### Crystals of three elements: minimum direct gaps

The minimum direct gaps given here for 8 crystals of three elements are computed values. They come from PBE+SOC calculations carried out with FLEUR. The crystal structures were relaxed beforehand with PBEsol. The mean atomic mass is derived from the formula of each crystal. It is not an output of the calculations.

```
crystal                    mean atomic mass (u)  minimum direct gap (eV)
BaSnO3 (cubic perovskite)                 60.81                      1.3
HfSnO4 (P-4m2)                            60.20                      2.1
NaSnP (P6_3mc)                            57.56                      1.3
ZrHfO4 (P-4m2)                            55.62                      4.4
CaCdO2 (P4/mmm)                           46.12                      1.3
InAlN2 (R-3m)                             42.45                      2.4
NaMgAs (P4/nmm)                           40.74                      1.0
SrCaF4 (R-3m)                             33.95                      7.2
```

The data give no sign of a systematic connection between minimum direct gap and mean atomic mass. The minimum direct gap of SrCaF4 is the largest in this set, at 7.2 eV. At the other end, NaMgAs has a minimum direct gap of 1.0 eV.